### Calculated Poisson's ratio, lattice parameter a and Debye temperature of crystals of space group P2_1/m that contain silicon

Below are 12 crystals of space group P2_1/m that contain silicon with their Poisson's ratio, lattice parameter a and Debye temperature. The values come from MACE-MPA-0 calculations in MACE 0.3.16.

```
crystal	Poisson's ratio	a (Å)	elastic Debye temperature (K)
PtIrSi2	0.309	5.478	367.5
NiPtSiGe	0.328	5.292	324.2
CoNiSiGe	0.307	5.281	451.7
VCo2NiSi2	0.334	5.489	483.2
NiPdSi2	0.316	5.361	436.8
SiGeSn2	0.339	7.507	213.6
SiSn2Pb	0.380	8.032	129.2
Pd2SiGe	0.324	5.688	326.1
Ni2SiGe	0.308	5.284	435.1
Y2Si2O7	0.266	5.103	537.0
PdPtSi2	0.323	5.548	348.3
Si2SnN4	0.339	8.069	538.1
```

On the whole, the lattice parameter a is larger where the Poisson's ratio is higher. NiPtSiGe and PtIrSi2 go against this: NiPtSiGe has the higher Poisson's ratio (0.328 against 0.309), yet its lattice parameter a is smaller (5.292 Å against 5.478 Å).

Likewise, VCo2NiSi2 and Pd2SiGe do not follow the pattern. VCo2NiSi2 has the higher Poisson's ratio, 0.334 against 0.324. Its lattice parameter a, however, is smaller than the one obtained for Pd2SiGe: 5.489 Å compared with 5.688 Å. The highest Poisson's ratio belongs to SiSn2Pb (0.380) and the lowest to Y2Si2O7 (0.266). The 3 crystals that contain tin have a mean Poisson's ratio of 0.353. The others average 0.313.